The table lists the phonon-limited resistivity at 300 K, electron mean free path at 300 K and formation energy of 15 crystals of three elements, calculated with PBEsol in the unnamed plane-wave code. Mean atomic mass is derived from the formula, not from the calculations.

```
crystal	structure	resistivity from phonons at 300 K (μΩ cm)	electron mean free path at 300 K (nm)	formation energy (eV/atom)	mean atomic mass (u)
SrCdGe	P-6m2	84	3.53	-0.455	90.9
Hf2Al3Pd	R-3m	36	4.80	-0.638	90.7
TiTa3Si2	Fmm2	32	4.43	-0.655	107.8
VWN	R3m	27	3.64	-0.594	82.9
TiAl2Rh	P4/mmm	24	5.37	-0.637	51.2
ZrNb5N6	P-6m2	22	11.16	-1.403	53.3
ZrAlCu2	Heusler	18	6.83	-0.380	61.3
TiNbMo2	P2/m	18	3.97	-0.078	83.2
TiNbC2	R-3m	16	6.36	-0.812	41.2
ZrHfC2	I4_1/amd	15	23.21	-0.968	73.4
ZrVN	P4/nmm	14	8.99	-1.330	52.1
Zr3HfN4	I4/mmm	12	6.12	-1.923	63.5
ScZrN2	R-3m	11	9.21	-2.045	41.0
TiNbSi4	F222	11	20.02	-0.669	42.2
HfTiB2	P4/mmm	10	6.77	-0.345	62.0
```

Crystals with a higher phonon-limited resistivity at 300 K mostly have a shorter electron mean free path at 300 K. Compare ZrNb5N6 and Zr3HfN4. The phonon-limited resistivity at 300 K is 22 μΩ cm for ZrNb5N6 and 12 μΩ cm for Zr3HfN4, and the electron mean free path at 300 K is 11.16 nm for ZrNb5N6 and 6.12 nm for Zr3HfN4. The crystal with the higher phonon-limited resistivity at 300 K thus has the longer electron mean free path at 300 K, against the tendency. Another deviation occurs between ZrHfC2 and HfTiB2. The phonon-limited resistivity at 300 K is higher for ZrHfC2 (15 μΩ cm) than for HfTiB2 (10 μΩ cm), whereas the electron mean free path at 300 K is longer for ZrHfC2 (23.21 nm) than for HfTiB2 (6.77 nm). The extremes of electron mean free path at 300 K are 23.21 nm for ZrHfC2 and 3.53 nm for SrCdGe.